This section reports calculated density, volume per atom and density of states near the Fermi level for 12 crystals of two elements. All values come from PBE+D3(BJ) calculations carried out in Quantum ESPRESSO 7.5.

| crystal | density (g/cm³) | volume per atom (Å³) | DOS within 0.2 eV of the Fermi level (states/eV per atom) |
|---|---|---|---|
| LaB6 (Pm-3m) | 4.833 | 10.0 | 0.1 |
| Al2Cu (I4/mcm) | 4.563 | 14.3 | 0.3 |
| AlGa (R-3m) | 4.850 | 16.6 | 0.4 |
| HgS (NiAs type) | 9.130 | 21.2 | 0.2 |
| GeSe2 (CdI2 type) | 5.757 | 22.2 | 0.3 |
| BiS2 (P6_3/mmc) | 6.384 | 23.7 | 0.8 |
| InSe (NiAs type) | 6.445 | 25.0 | 0.3 |
| SiTe2 (CdI2 type) | 5.963 | 26.3 | 0.5 |
| LaIn3 (Cu3Au type) | 7.593 | 26.4 | 0.5 |
| LaTl2 (P6_3/mmc) | 10.469 | 29.0 | 0.6 |
| LaBr2 (P6_3/mmc) | 5.037 | 32.8 | 1.4 |
| BiI (rock salt) | 7.637 | 36.5 | 0.8 |

The highest density of states near the Fermi level in the table belongs to LaBr2 (1.4 states/eV per atom). The lowest density of states near the Fermi level belongs to LaB6 (0.1 states/eV per atom). Crystals with a larger volume per atom tend, on the whole, to have a higher density of states near the Fermi level as well. One departure from the trend involves LaIn3 and BiS2. The volume per atom is 26.4 Å³ for LaIn3 and 23.7 Å³ for BiS2, whereas the density of states near the Fermi level is 0.5 states/eV per atom and 0.8 states/eV per atom respectively, so the density of states near the Fermi level of LaIn3 is lower despite its larger volume per atom.